This data set lists the gap between filled and empty levels and distance to the site's neighbours of 15 nitrogen-doped crystals that contain oxygen, all calculated with PBE in VASP 6.6.1.

```
crystal     crystal structure                                                               defect  gap between filled and empty levels (eV)  mean distance to neighbours (Å)
ZrP2O7                   Pa-3                                            N-doped, cell of 40 atoms                                     0.000                            1.599
MgZn3O4                  Pmm2                                            N-doped, cell of 32 atoms                                     0.078                            1.995
Mg2GeO4                 P-3m1                                            N-doped, cell of 28 atoms                                     0.000                            1.779
PbTiO3                   Cmm2     N-doped, +1% biaxial strain in the (110) plane, cell of 30 atoms                                     0.253                            2.039
Li2TaNbO6                  R3                                            N-doped, cell of 40 atoms                                     0.762                            2.175
Li5CuSO2               P4/mmm                                            N-doped, cell of 36 atoms                                     0.000                            2.504
HfSi2SnO8                Cmm2                                            N-doped, cell of 24 atoms                                     1.065                            1.975
YAuO2                P6_3/mmc  N-doped, −1.5% biaxial strain in the (0001) plane, cell of 32 atoms                                     0.000                            2.227
Mg3ZnO4                P2_1/m                                            N-doped, cell of 32 atoms                                     0.000                            2.140
SiO2                   P3_221                                            N-doped, cell of 27 atoms                                     0.866                            1.711
ZnO                  wurtzite                                            N-doped, cell of 36 atoms                                     0.000                            1.959
Ba2TiSnO6                P4mm                                            N-doped, cell of 40 atoms                                     0.000                            2.121
Mg2Se3C2O3                 C2                                            N-doped, cell of 30 atoms                                     0.000                            1.253
GaInCdO4                 Imma                                            N-doped, cell of 28 atoms                                     0.000                            2.140
CeO2                 fluorite                                            N-doped, cell of 24 atoms                                     0.000                            2.378
```

- N-doped Li5CuSO2 has the largest distance to the site's neighbours in this set, 2.504 Å, while N-doped Mg2Se3C2O3 has the smallest, 1.253 Å.
- In this table, the distance to the site's neighbours and the gap between filled and empty levels show no clear relation to each other.
- If the table is split into the 4 crystals that contain magnesium and the rest, the mean distance to the site's neighbours is 1.792 Å for the first group and 2.075 Å for the second.